Calculated band gap and lattice parameter a of crystals of space group R-3m that contain tellurium

Calculated values of band gap and lattice parameter a for 7 crystals of space group R-3m that contain tellurium follow. Method: optB88-vdW. Program: SIESTA. The mean atomic mass requires no calculation beyond the formula.

| crystal | band gap (eV) | mean atomic mass (u) | a (Å) |
|---|---|---|---|
| MnBi2Te4 | 0.658 | 140.47 | 4.377 |
| GeBi2Te4 | 0.643 | 143.00 | 4.423 |
| Sc4Te5Se | 0.294 | 89.68 | 4.079 |
| Bi4Te5Se | 0.268 | 155.29 | 4.437 |
| In2Te3 | 0.000 | 122.49 | 4.381 |
| Ti2PTe2 | 0.000 | 76.38 | 3.681 |
| Ga4Te5Se | 0.000 | 99.59 | 4.129 |

In most cases, the lattice parameter a is larger where the mean atomic mass is higher. Compare MnBi2Te4 and In2Te3: mean atomic mass 140.47 u against 122.49 u, lattice parameter a 4.377 Å against 4.381 Å. Despite the higher mean atomic mass, MnBi2Te4 has the smaller lattice parameter a.